**Calculated maximum gap near the Fermi level, change in volume per atom and distance to the site's neighbours of point defects in crystals that contain chlorine**

The table lists 8 point defects in crystals that contain chlorine with their maximum gap near the Fermi level, change in volume per atom and distance to the site's neighbours. All values were calculated with r2SCAN in VASP 6.6.1.

```
crystal      crystal structure                      defect  max. gap near the Fermi level (eV)  change in volume (%)  mean distance to neighbours (Å)
CoH4Cl2O2                 C2/m                    12.5% Te                               0.518                 4.286                             2.35
Mg4AsBr3Cl2              P-62m  Se-doped, cell of 30 atoms                               1.309                 1.047                             2.52
AgCl                 rock salt                    6.25% Mg                               1.408                 1.171                             2.53
PbCl2                     Pnma                      25% Sb                               2.047                 3.608                             3.06
Cs2AgBiCl6               Fm-3m  Pb-doped, cell of 40 atoms                               2.129                 4.154                             2.78
CsMgCl3               P6_3/mmc   S-doped, cell of 30 atoms                               4.042                 0.486                             2.53
CsCl                 rock salt  Ba-doped, cell of 32 atoms                               5.264                -1.742                             3.14
SrClF                   P4/nmm  Br-doped, cell of 24 atoms                               6.331                 1.391                             3.32
```

The maximum gap near the Fermi level ranges from 0.518 eV for CoH4Cl2O2 with 12.5% Te to 6.331 eV for Br-doped SrClF. Crystals with a larger maximum gap near the Fermi level mostly have a larger distance to the site's neighbours as well. S-doped CsMgCl3 and PbCl2 with 25% Sb break the tendency. With 4.042 eV, S-doped CsMgCl3 has a larger maximum gap near the Fermi level than PbCl2 with 25% Sb, which has 2.047 eV. Yet the distance to the site's neighbours of S-doped CsMgCl3, 2.53 Å, is smaller than that of PbCl2 with 25% Sb, 3.06 Å.